### Results for crystals that contain tin: Poisson's ratio and volume per atom

The table lists the Poisson's ratio and volume per atom of 8 crystals that contain tin, calculated with PET-OMat-S in UPET 0.3.1.

| crystal | Poisson's ratio | volume per atom (Å³) |
|---|---|---|
| Re3SnC (Pm-3m) | 0.39 | 14.4 |
| NiPdSn2 (Pmc2_1) | 0.36 | 18.5 |
| Ag5PdSn2 (Pmm2) | 0.39 | 18.8 |
| Si7Ge3SnC (Cm) | 0.25 | 20.3 |
| Cd3Pt3SnSb (Pm) | 0.38 | 21.2 |
| Ge4SnC (Cm) | 0.25 | 21.6 |
| La2Zn6Sn3 (P-62m) | 0.29 | 22.4 |
| Si7Ge4Sn (Cm) | 0.22 | 22.6 |

Crystals with a higher Poisson's ratio tend to have a smaller volume per atom. La2Zn6Sn3 departs from this trend: its Poisson's ratio of 0.29 exceeds the 0.25 of Si7Ge3SnC, yet its volume per atom of 22.4 Å³ is larger than the 20.3 Å³ of Si7Ge3SnC.